### Computed density of states near the Fermi level and lattice parameter a of crystals of space group P4mm that contain ruthenium

Using VASP 6.6.1 with r2SCAN, we computed the density of states near the Fermi level and lattice parameter a of 8 crystals of space group P4mm that contain ruthenium. The results are listed in the table.

| crystal | DOS within 0.2 eV of the Fermi level (states/eV per atom) | a (Å) |
|---|---|---|
| NiPtRu2 | 1.2 | 2.68 |
| TiAlNiRu | 0.3 | 3.05 |
| NbAlCoRu | 0.7 | 3.08 |
| TiNi3Ru3Mo | 0.7 | 3.73 |
| Ru4AsP | 1.0 | 3.81 |
| Ru4SbP | 0.8 | 3.85 |
| TiIr3Ru3Mo | 0.8 | 3.86 |
| Ru4BiP | 0.8 | 3.87 |

The highest density of states near the Fermi level in the table was found for NiPtRu2, at 1.2 states/eV per atom, while the lowest density of states near the Fermi level was that of TiAlNiRu, at 0.3 states/eV per atom. I looked for a link between density of states near the Fermi level and lattice parameter a but found none that was clear in these data. The 3 crystals that contain titanium had a mean density of states near the Fermi level of 0.6 states/eV per atom, while the mean for the remaining crystals was 0.9 states/eV per atom.